The data set covers 11 point defects in crystals that contain caesium. For each of them the table gives the change in volume per atom, distance to the site's neighbours, maximum gap near the Fermi level and substitution energy, calculated with PBEsol in VASP 6.6.1.

\begin{tabular}{lrrrrrr}
\hline
crystal & crystal structure & defect & change in volume (\%) & mean distance to neighbours (Å) & max. gap near the Fermi level (eV) & substitution energy (eV) \\
\hline
Cs2SnI6 & Fm-3m & Ga-doped, cell of 36 atoms & -1.84 & 2.777 & 0.4 & 0.731 \\
Cs2AgBiBr6 & Fm-3m & I-doped, cell of 30 atoms & 1.25 & 2.906 & 1.0 & 0.427 \\
Cs2S3 & Cmc2\_1 & Se-doped, cell of 30 atoms & 0.13 & 2.237 & 1.3 & 0.072 \\
CsRbSnI6 & F-43m & Al-doped, cell of 36 atoms & -1.52 & 2.745 & 1.4 & -0.349 \\
CsAgBr2 & Cmcm & Te-doped, cell of 32 atoms & 0.95 & 2.746 & 1.5 & 1.743 \\
Cs2PbO3 & Cmc2\_1 & Sn-doped, cell of 36 atoms & -0.92 & 2.066 & 1.6 & -2.253 \\
Cs2HgS2 & Pbam & Ag-doped, cell of 30 atoms & -0.67 & 2.274 & 2.0 & 1.315 \\
Cs2Mg2I3Br3 & P-6m2 & Al-doped, cell of 30 atoms & 0.21 & 2.795 & 2.1 & 2.529 \\
Cs2YAgCl6 & Fm-3m & Te-doped, cell of 30 atoms & 2.14 & 2.835 & 2.3 & 3.184 \\
CsRbCl2 & P4/mmm & Te-doped, cell of 32 atoms & 2.86 & 3.619 & 3.2 & 3.690 \\
Cs2LiYCl6 & Fm-3m & Tl-doped, cell of 40 atoms & -0.89 & 3.610 & 4.8 & 2.502 \\
\hline
\end{tabular}

In this table Te-doped CsRbCl2 reaches the highest substitution energy, 3.690 eV, while Sn-doped Cs2PbO3 has the lowest substitution energy, −2.253 eV. As a rule, the substitution energy is higher where the distance to the site's neighbours is larger, though not in every case. This does not hold for I-doped Cs2AgBiBr6 and Te-doped CsAgBr2: I-doped Cs2AgBiBr6 has the larger distance to the site's neighbours of the two, 2.906 Å against 2.746 Å, and still the lower substitution energy, 0.427 eV against 1.743 eV. For the 3 crystals that contain chlorine, the substitution energy averages 3.125 eV, against 0.527 eV for the remaining ones. Al-doped CsRbSnI6 and Al-doped Cs2Mg2I3Br3 show how far apart the substitution energy can be at nearly equal distance to the site's neighbours: 2.745 Å and 2.795 Å for the distance to the site's neighbours, −0.349 eV and 2.529 eV for the substitution energy.

I treat every defect as neutral, and the energies are given for exchange of atoms with the pure elements.